### Calculated density and lattice parameter a, crystals of space group P4/mbm that contain boron

Runs in VASP 6.6.1 with PBE gave the density and lattice parameter a of the 11 crystals of space group P4/mbm that contain boron listed in the table.

| crystal | density (g/cm³) | a (Å) |
|---|---|---|
| Zr2FeB2 | 6.80 | 6.07 |
| Ta3B2 | 14.74 | 6.21 |
| RbBF4 | 3.72 | 5.41 |
| LaB2C2 | 5.27 | 5.40 |
| Mo3B2 | 8.95 | 6.03 |
| Nb3B2 | 7.84 | 6.21 |
| GdB2C2 | 6.39 | 5.36 |
| CeB2C2 | 5.66 | 5.38 |
| TaNb2B2 | 10.12 | 6.21 |
| YB2C2 | 4.36 | 5.35 |
| Ta2NbB2 | 12.45 | 6.21 |

At the top of the range for density stood Ta3B2 with 14.74 g/cm³, and at the bottom stood RbBF4 with 3.72 g/cm³. In most cases, a crystal with a larger lattice parameter a also showed a higher density.

Against this tendency, the density of RbBF4 (3.72 g/cm³) was lower than that of GdB2C2 (6.39 g/cm³), even though RbBF4 had the larger lattice parameter a (5.41 Å against 5.36 Å). For the 3 crystals that contain tantalum, the mean density came to 12.44 g/cm³. For the remaining crystals it came to 6.12 g/cm³.